# Calculated extinction coefficient at 589 nm and band gap of crystals of space group I4/mmm

For this report, the extinction coefficient at 589 nm and band gap of 10 crystals of space group I4/mmm were calculated with r2SCAN using VASP, and the results are collected in the following table.

```json
[
  {"crystal": "La2CuO4", "extinction coefficient at 589 nm": 0.23, "band gap (eV)": 0.00},
  {"crystal": "In", "extinction coefficient at 589 nm": 6.07, "band gap (eV)": 0.00},
  {"crystal": "PdPb3O4", "extinction coefficient at 589 nm": 1.48, "band gap (eV)": 0.00},
  {"crystal": "Ba2PdPbO4", "extinction coefficient at 589 nm": 1.39, "band gap (eV)": 0.00},
  {"crystal": "BaPdPb2O4", "extinction coefficient at 589 nm": 0.38, "band gap (eV)": 0.00},
  {"crystal": "MgSn2SeS2", "extinction coefficient at 589 nm": 1.37, "band gap (eV)": 0.65},
  {"crystal": "Ti3Bi4O12", "extinction coefficient at 589 nm": 0.00, "band gap (eV)": 2.00},
  {"crystal": "Ta2PbBi2O9", "extinction coefficient at 589 nm": 0.00, "band gap (eV)": 2.23},
  {"crystal": "Ba3PdO4", "extinction coefficient at 589 nm": 0.00, "band gap (eV)": 2.41},
  {"crystal": "BaTa2Bi2O9", "extinction coefficient at 589 nm": 0.00, "band gap (eV)": 2.59}
]
```

In most cases, the crystals with a higher extinction coefficient at 589 nm are the ones whose band gap is smaller, so the two properties tend to change in opposite directions. MgSn2SeS2 does not follow this trend, however: its extinction coefficient at 589 nm is higher than that of La2CuO4 (1.37 against 0.23), yet its band gap, 0.65 eV, is larger than the 0.00 eV of La2CuO4.